**Calculated formation energy, maximum atomic spin moment and volume per atom of crystals that contain magnesium**

Listed below are the formation energy, maximum atomic spin moment and volume per atom of 10 crystals that contain magnesium, as calculated with PBE+U in VASP 6.6.1. Mean atomic masses are derived from the formulas and do not come from the calculations.

| crystal | structure | formation energy (eV/atom) | mean atomic mass (u) | max. spin moment of an atom (μB) | volume per atom (Å³) |
|---|---|---|---|---|---|
| Mg2Ta2Co2O9 | P-3c1 | -2.757 | 44.8 | 2.73 | 11.12 |
| MgTl2NiF7 | Imma | -2.575 | 56.8 | 1.83 | 14.88 |
| RbMgCoF6 | Imma | -2.996 | 31.4 | 3.27 | 15.27 |
| RbMgFeF6 | Imma | -3.196 | 31.1 | 4.43 | 15.77 |
| Mg4Ni6SbO12 | P1 | -1.282 | 33.2 | 2.08 | 15.93 |
| CsMgFeF6 | Imma | -3.216 | 36.3 | 4.43 | 16.09 |
| Rb4EuMg3F12 | R-3m | -3.549 | 39.7 | 6.74 | 17.40 |
| Gd3MgAlS7 | P6_3 | -2.037 | 62.3 | 6.86 | 21.56 |
| Eu4Mg15AlCu4 | Cmmm | -0.064 | 52.2 | 6.76 | 23.80 |
| SrEuMg5Si3 | P4mm | -0.284 | 44.5 | 6.74 | 23.91 |

The largest volume per atom in the table belongs to SrEuMg5Si3, at 23.91 Å³, and the smallest to Mg2Ta2Co2O9, at 11.12 Å³. A larger maximum atomic spin moment usually goes with a larger volume per atom in this table, with some exceptions. For RbMgCoF6 and Mg4Ni6SbO12 the tendency is reversed: maximum atomic spin moment 3.27 μB against 2.08 μB, volume per atom 15.27 Å³ against 15.93 Å³, so RbMgCoF6 has the larger maximum atomic spin moment but the smaller volume per atom.